## Computed density of states near the Fermi level and maximum atomic spin moment for crystals of two elements

For 8 crystals of two elements, the density of states near the Fermi level and maximum atomic spin moment come from calculations with r2SCAN+SOC in VASP. The table collects them. Before these calculations, the structures had been relaxed with r2SCAN. Unlike the other columns, the mean atomic mass was not calculated. It is taken from the formula.

| crystal | structure | DOS within 0.2 eV of the Fermi level (states/eV per atom) | max. spin moment of an atom (μB) | mean atomic mass (u) |
|---|---|---|---|---|
| MoO2 | P4_2/mnm | 0.206 | 1.855 | 43 |
| Fe3As | P6_3/mmc | 0.474 | 2.742 | 61 |
| VCo | CsCl type | 0.512 | 1.517 | 55 |
| Fe3As | Pm-3n | 0.578 | 2.711 | 61 |
| FeO | rock salt | 0.612 | 3.675 | 36 |
| CoW | CsCl type | 0.694 | 1.796 | 121 |
| NiO | CsCl type | 1.018 | 1.479 | 37 |
| FeSe | rock salt | 1.596 | 3.567 | 67 |

In this table, the mean atomic mass and the maximum atomic spin moment show no clear relation. The largest maximum atomic spin moment belongs to FeO, at 3.675 μB. The smallest belongs to NiO, at 1.479 μB. The 4 crystals that contain iron have a mean maximum atomic spin moment of 3.174 μB. The others have a mean of 1.662 μB.